Below are 17 crystals of space group Ia-3 with their band gap and volume per atom, all computed at the PBE level using VASP.

| crystal | band gap (eV) | volume per atom (Å³) |
|---|---|---|
| Al2O3 | 5.22 | 9.04 |
| Y2O3 | 4.12 | 15.12 |
| Sc2O3 | 3.83 | 12.18 |
| La2O3 | 3.54 | 18.52 |
| Lu2O3 | 3.52 | 14.34 |
| C | 2.46 | 5.61 |
| Ga2O3 | 2.20 | 10.43 |
| Mg3P2 | 1.60 | 21.92 |
| Mg3As2 | 1.42 | 24.19 |
| In2O3 | 0.91 | 13.65 |
| In2S3 | 0.52 | 23.80 |
| In2Se3 | 0.00 | 27.80 |
| Cd3As2 | 0.00 | 26.93 |
| Sn | 0.00 | 33.32 |
| Si | 0.00 | 18.44 |
| Ge | 0.00 | 21.95 |
| Zn3As2 | 0.00 | 21.21 |

On the whole, entries whose band gap is larger show a smaller volume per atom. Despite a band gap of 1.42 eV, larger than the 0.00 eV of Si, Mg3As2 has a volume per atom of 24.19 Å³, which is larger than the 18.44 Å³ of Si.

PBE usually gives volumes slightly larger than measured, and so densities slightly too low.